## Gap between filled and empty levels and maximum atomic spin moment of point defects in crystals that contain hafnium

We tabulate the gap between filled and empty levels and maximum atomic spin moment for 9 point defects in crystals that contain hafnium. Every entry was calculated. The method is HSEsol, and the program is the unnamed code. The geometry of each crystal was first relaxed with PBEsol.

\begin{tabular}{lrrrr}
\hline
crystal & crystal structure & defect & gap between filled and empty levels (eV) & max. spin moment of an atom (μB) \\
\hline
Zr3HfO8 & I-42m & Nb-doped, cell of 24 atoms & 1.78 & 0.47 \\
Sr2ZrHfO6 & I4/m & N-doped, cell of 40 atoms & 0.00 & 0.64 \\
ThHfSi2O8 & I-4m2 & F-doped, cell of 36 atoms & 1.36 & 0.24 \\
ZrHfTiGeO8 & I-4 & Nb-doped, cell of 48 atoms & 1.89 & 0.55 \\
ZrHf2TiO8 & P-42m & La-doped, cell of 48 atoms & 0.00 & 0.07 \\
Sr2HfTiO6 & I4/m & Ti vacancy, cell of 39 atoms & 0.00 & 0.62 \\
HfTiO4 & Pc & Ti vacancy, cell of 23 atoms & 0.88 & 0.76 \\
HfO2 & Pca2\_1 & Nb-doped, cell of 24 atoms & 1.70 & 0.47 \\
BaHfSO2 & P4mm & Fe-doped, cell of 40 atoms & 1.08 & 3.20 \\
\hline
\end{tabular}

There is no clear trend of the maximum atomic spin moment with the gap between filled and empty levels in this table.